### Calculated lattice parameter a and density of crystals of space group P-42m

The table lists the calculated lattice parameter a and density of 18 crystals of space group P-42m, obtained with SevenNet-l3i5 in SevenNet 0.13.0. The mean atomic mass follows directly from the composition and is not a result of the calculations.

```
crystal,a (Å),density (g/cm³),mean atomic mass (u)
InAuO,5.0373,9.21,109
ZrHf3Se8,6.5584,7.26,105
Li2AuAsTe4,6.0879,5.53,100
Li2AuAsSe4,5.8807,4.96,75
ZrHf3S8,6.2378,5.87,74
ZrHf2TiS8,6.2451,5.14,63
HfSn3O8,5.0918,7.79,55
Ga2InSbN4,4.8107,6.32,54
Sc3In5N8,4.9974,5.51,51
Zr3HfO8,5.1364,6.91,48
Zr2HfGeO8,5.1122,7.00,47
Si6GeSn,5.6466,3.32,45
Zr2HfTiO8,5.1284,6.66,45
ScGa2InN4,4.7220,5.48,44
HfGe3O8,4.7377,6.98,44
AlGa2AsN4,4.6064,5.07,37
Al2GaAsN4,4.5736,4.40,32
ZrTi3O8,4.8988,4.80,30
```

The lattice parameter a ranges from 4.5736 Å for Al2GaAsN4 to 6.5584 Å for ZrHf3Se8. In most cases the lattice parameter a is larger where the mean atomic mass is higher. InAuO departs from this: its mean atomic mass is higher than that of ZrHf2TiS8 (109 u against 63 u), yet its lattice parameter a is smaller (5.0373 Å against 6.2451 Å). Crystals that contain gallium, 4 in number, average a lattice parameter a of 4.6782 Å, the others 5.4855 Å.